Shortest interatomic distances for a set of crystals of the CsCl type

We calculated the shortest interatomic distances for 14 crystals of the CsCl type and collected the results in the table below. The method was PBEsol, and the program was the unnamed code. We did not calculate the mean atomic mass. It came straight from the formula of each crystal.

| crystal | shortest distance (Å) | mean atomic mass (u) |
|---|---|---|
| SiGe | 2.77 | 50 |
| GaIr | 2.62 | 131 |
| MoP | 2.58 | 63 |
| AlAu | 2.75 | 112 |
| InPd | 2.81 | 111 |
| BeNi | 2.24 | 34 |
| ZrIr | 2.83 | 142 |
| TiPd | 2.71 | 77 |
| InRh | 2.76 | 109 |
| TlBr | 3.39 | 142 |
| FeAs | 2.52 | 65 |
| MnS | 2.54 | 43 |
| AlOs | 2.59 | 109 |
| CuPd | 2.56 | 85 |

When we sorted the crystals by shortest interatomic distance, the mean atomic mass mostly rose along with it: where the shortest interatomic distance was larger, the mean atomic mass was usually higher too. Not all crystals followed this. Compared with AlOs, SiGe had a larger shortest interatomic distance, 2.77 Å against 2.59 Å, and still a lower mean atomic mass, 50 u against 109 u. A second case that broke the pattern involved InRh and GaIr. For InRh we obtained a shortest interatomic distance of 2.76 Å and a mean atomic mass of 109 u, and for GaIr a shortest interatomic distance of 2.62 Å and a mean atomic mass of 131 u. So InRh had the larger shortest interatomic distance, but its mean atomic mass was lower. With a shortest interatomic distance of 2.77 Å, SiGe was almost level with InPd at 2.81 Å. The mean atomic mass, however, was 50 u for SiGe and 111 u for InPd.